# Table of elastic constant C12, formation energy, shear modulus and density for crystals of space group P3m1 that contain ruthenium

For 11 crystals of space group P3m1 that contain ruthenium, elastic constant C12, formation energy, shear modulus and density as calculated with SevenNet-0 using SevenNet.

\begin{tabular}{lrrrr}
\hline
crystal & C12 (GPa) & formation energy (eV/atom) & shear modulus (GPa) & density (g/cm³) \\
\hline
Zr3Ni2RuSi3 & 118 & -0.51 & 24 & 6.129 \\
Al6CoNiRu & 107 & -0.43 & 27 & 4.466 \\
CoNiRuGe6 & 101 & -0.20 & 7 & 7.479 \\
MnCo9PtRu & 172 & 0.02 & 53 & 10.700 \\
PtRhRu2 & 247 & 0.06 & 51 & 14.287 \\
Co6Ni5Ru3 & 212 & 0.11 & 55 & 9.646 \\
NiCuRu & 152 & 0.15 & 48 & 10.037 \\
AgPt2Ru & 197 & 0.20 & 37 & 15.809 \\
AgRh2Ru & 215 & 0.23 & 43 & 11.428 \\
Co6Ag5Ru3 & 147 & 0.25 & 38 & 10.018 \\
Cu2AgRu & 120 & 0.28 & 24 & 9.936 \\
\hline
\end{tabular}

Mostly, a crystal with a higher elastic constant C12 also has a higher density. For Co6Ni5Ru3 the elastic constant C12 is higher than for NiCuRu (212 GPa, 152 GPa), but the density is lower (9.646 g/cm³, 10.037 g/cm³). Mean elastic constant C12: 205 GPa for the 3 crystals that contain platinum, 146 GPa for the rest. Of all entries, PtRhRu2 has the highest elastic constant C12 and CoNiRuGe6 the lowest elastic constant C12, with 247 GPa and 101 GPa. These calculations do not show whether all of these crystals can be made. Some exist only on paper.